Table: transverse speed of sound and maximum zone-centre phonon frequency without LO shift for crystals of three elements

For 11 crystals of three elements we calculated the transverse speed of sound and maximum zone-centre phonon frequency without LO shift with MACE-MPA-0+D3(BJ) in MACE, and the results are in the table below. The mean atomic mass is not a calculated result. It follows directly from the formula.

```
crystal      structure  transverse speed of sound (km/s)  max. phonon at Γ, no LO shift (cm⁻¹)  mean atomic mass (u)
TaFeSb    half-Heusler                             2.444                                   207                   120
GaAlSb2         Pmn2_1                             2.301                                   302                    85
CoIrSi2           P2_1                             3.389                                   439                    77
TaSbO4            Cmmm                             2.617                                   685                    61
La2ZnO4         I4/mmm                             2.924                                   645                    58
ZrSnS4            Imma                             2.469                                   328                    56
Hf3Si3N8            C2                             2.661                                   878                    52
ScInO3            R-3c                             2.940                                   628                    42
ScInO3          Pmn2_1                             2.937                                   628                    42
SnSiO4            P2_1                             2.603                                  1041                    35
SnSiO4              C2                             2.167                                  1111                    35
```

In terms of transverse speed of sound, SnSiO4 (C2) sits at the low end with 2.167 km/s and CoIrSi2 at the high end with 3.389 km/s. In this table the transverse speed of sound and the mean atomic mass do not seem to be related in any clear way. TaFeSb and ZrSnS4 have nearly the same transverse speed of sound (2.444 km/s and 2.469 km/s), but clearly different mean atomic masses (120 u and 56 u).